### Crystals of space group Pmmm that contain silicon: lattice parameter c and mean nearest-neighbour distance

The table lists lattice parameter c and mean nearest-neighbour distance for 14 crystals of space group Pmmm that contain silicon. All values were calculated with SevenNet-l3i5 in SevenNet 0.13.0.

```
crystal    c (Å)  mean nearest-neighbour distance (Å)
Si3GeO8    6.083                                1.796
SiGe2SnO8  6.406                                1.885
Si2SnPbO8  6.735                                1.890
SiGe2PbO8  6.561                                1.891
SiGeSn2O8  6.563                                1.899
WSi2PbO8   6.648                                1.901
ZrSi2PbO8  6.833                                1.901
Zr2SiGeO8  6.698                                1.914
Zr2HfSiO8  6.811                                1.984
Co3NiSi8   7.589                                2.311
Co3Pd3Si2  7.671                                2.504
Cu3Pd3Si2  7.918                                2.590
Ti3TaSi4   7.602                                2.611
ZrTi3Si4   7.504                                2.660
```

Compare the two ends. ZrTi3Si4 shows the largest mean nearest-neighbour distance, 2.660 Å. Si3GeO8 shows the smallest mean nearest-neighbour distance, 1.796 Å. In most cases, the lattice parameter c is larger when the mean nearest-neighbour distance is larger. This is a tendency, not a law. One exception is ZrTi3Si4 compared with Co3Pd3Si2. The mean nearest-neighbour distance of ZrTi3Si4 is larger (2.660 Å against 2.504 Å). Its lattice parameter c, 7.504 Å, is still smaller than the 7.671 Å of Co3Pd3Si2. The same happens with SiGeSn2O8 and Si2SnPbO8. Here SiGeSn2O8 has a larger mean nearest-neighbour distance (1.899 Å, compared with 1.890 Å for Si2SnPbO8). Its lattice parameter c, however, is smaller. The values are 6.563 Å for SiGeSn2O8 and 6.735 Å for Si2SnPbO8.